## Films with (001) faces: surface energy and net spin moment per atom

The data cover 7 films with (001) faces. For each one the table gives the surface energy and net spin moment per atom. We calculated them with PBEsol, using Quantum ESPRESSO 7.5.

| crystal | crystal structure | film | surface energy (J/m²) | net moment per atom (μB) |
|---|---|---|---|---|
| YCrO4(001) | I4_1/a | 5.6 Å | 0.71 | 0.167 |
| VO2(001) | P4_2/mnm | 5.6 Å | 1.25 | 0.333 |
| CrFe2(001) | Fmmm | 17.8 Å | 2.94 | 1.289 |
| NiPd3(001) | C2/c | 4.4 Å | 1.73 | 0.494 |
| MnFe2(001) | Fmmm | 6.0 Å | 2.98 | 1.740 |
| Fe(001) | fcc | 3.4 Å | 2.65 | 2.723 |
| Ni(001) | fcc | 13.9 Å | 2.66 | 0.639 |

In most cases, the net spin moment per atom is larger where the surface energy is higher. This is a tendency, not a rule. CrFe2(001) is an exception. Its surface energy is higher than that of Fe(001) (2.94 J/m² against 2.65 J/m²). Yet its net spin moment per atom is smaller: 1.289 μB against 2.723 μB. The surface energy is highest for MnFe2(001) and lowest for YCrO4(001). The values are 2.98 J/m² and 0.71 J/m². Of the crystals listed, 3 contain iron. On average their surface energy is 2.86 J/m². The other crystals average 1.59 J/m².